The band gaps of crystals that contain arsenic

Calculations with PySCF 2.15.1 at the PBE0 level furnish the band gaps of the 10 crystals that contain arsenic collected in the following table. Before these calculations, the structures were relaxed using PBEsol. The mean atomic mass is not a result of the calculations but follows directly from the chemical formula.

| crystal | mean atomic mass (u) | band gap (eV) |
|---|---|---|
| Al2AsP (R3m) | 40 | 2.78 |
| CaZn2As2 (P-3m1) | 64 | 1.86 |
| Ga3AsP2 (P3m1) | 58 | 2.73 |
| GaAlAs2 (P-4m2) | 62 | 2.42 |
| SrCaAsI (Pmm2) | 82 | 2.04 |
| BaLiAs (P-6m2) | 73 | 1.92 |
| Al3AsP2 (P3m1) | 36 | 2.77 |
| ZnSnAsP (I2_12_12_1) | 72 | 1.79 |
| ZnSnAs2 (P-4m2) | 83 | 1.04 |
| AlGa2As3 (P3m1) | 65 | 2.12 |

The mean atomic mass and the band gap broadly move in opposite directions: where the one is higher, the other is usually smaller. Compare SrCaAsI with CaZn2As2. With 82 u against 64 u, SrCaAsI has a higher mean atomic mass, yet its band gap of 2.04 eV is larger than the 1.86 eV of CaZn2As2. No crystal in the table exceeds Al2AsP in band gap (2.78 eV), and none falls below ZnSnAs2 (1.04 eV).